Computed distance to the site's neighbours, substitution energy and maximum gap near the Fermi level for point defects in crystals that contain tellurium

Calculated values of distance to the site's neighbours, substitution energy and maximum gap near the Fermi level are given below for 9 point defects in crystals that contain tellurium. All calculations were performed with PBEsol in VASP.

| crystal | crystal structure | defect | mean distance to neighbours (Å) | substitution energy (eV) | max. gap near the Fermi level (eV) |
|---|---|---|---|---|---|
| KPTeH2O3 | Cm | As-doped, cell of 32 atoms | 1.751 | 2.520 | 1.9 |
| MgZn5Te3S3 | P3m1 | P-doped, cell of 36 atoms | 2.326 | 1.704 | 1.0 |
| Mg3TeSeS | Imm2 | As-doped, cell of 30 atoms | 2.627 | 2.983 | 1.5 |
| Sn4TeS7 | R3m | In-doped, cell of 24 atoms | 2.629 | 0.411 | 0.3 |
| Mg3Te2Se | Imm2 | Li-doped, cell of 30 atoms | 2.670 | 1.201 | 1.9 |
| ZnCd3TeSe3 | P3m1 | Cl-doped, cell of 32 atoms | 2.715 | 0.407 | 0.6 |
| MoTeS | – | Sb-doped, sheet, cell of 36 atoms | 2.762 | 1.004 | 1.1 |
| InSb3Te6 | – | Cl-doped, sheet, cell of 20 atoms | 2.901 | -0.624 | 0.3 |
| SnSb2Te4 | – | Tl-doped, sheet, cell of 28 atoms | 3.174 | 0.540 | 0.5 |

The 3 crystals that contain magnesium have a mean maximum gap near the Fermi level of 1.5 eV, against 0.8 eV for the remaining crystals. Crystals with a larger maximum gap near the Fermi level mostly have a higher substitution energy as well. One exception is given by Li-doped Mg3Te2Se and As-doped Mg3TeSeS, with values of maximum gap near the Fermi level of 1.9 eV and 1.5 eV and values of substitution energy of 1.201 eV and 2.983 eV. Here the crystal with the larger maximum gap near the Fermi level, Li-doped Mg3Te2Se, has the lower substitution energy.